# Values of band gaps in crystals of space group R-3m

The band gaps in this table rest on calculations with r2SCAN in the unnamed code and cover 7 crystals of space group R-3m. A separate method, rVV10, supplies the relaxed crystal structures used here. The mean atomic mass does not come from the calculations. It follows from the formula.

| crystal | band gap (eV) | mean atomic mass (u) |
|---|---|---|
| Ge2C3 | 0.000 | 36.26 |
| GeSnSb4Se8 | 0.166 | 93.58 |
| GeSnSb4Te8 | 0.351 | 121.37 |
| Sc2TeSe2 | 1.354 | 75.09 |
| Ta2Si4C5 | 0.000 | 48.57 |
| GeSnSb4S8 | 0.527 | 66.78 |
| Nb2Si4C5 | 0.000 | 32.56 |

In most pairs of crystals, the one with the larger band gap also has the higher mean atomic mass. One exception involves Sc2TeSe2 and GeSnSb4Te8. The band gap of Sc2TeSe2 (1.354 eV) exceeds that of GeSnSb4Te8 (0.351 eV), while its mean atomic mass (75.09 u) is lower than that of GeSnSb4Te8 (121.37 u). In the series GeSnSb4S8 0.527 eV, GeSnSb4Se8 0.166 eV, GeSnSb4Te8 0.351 eV, one element moves down its group of the periodic table, but the band gap does not change in one direction throughout.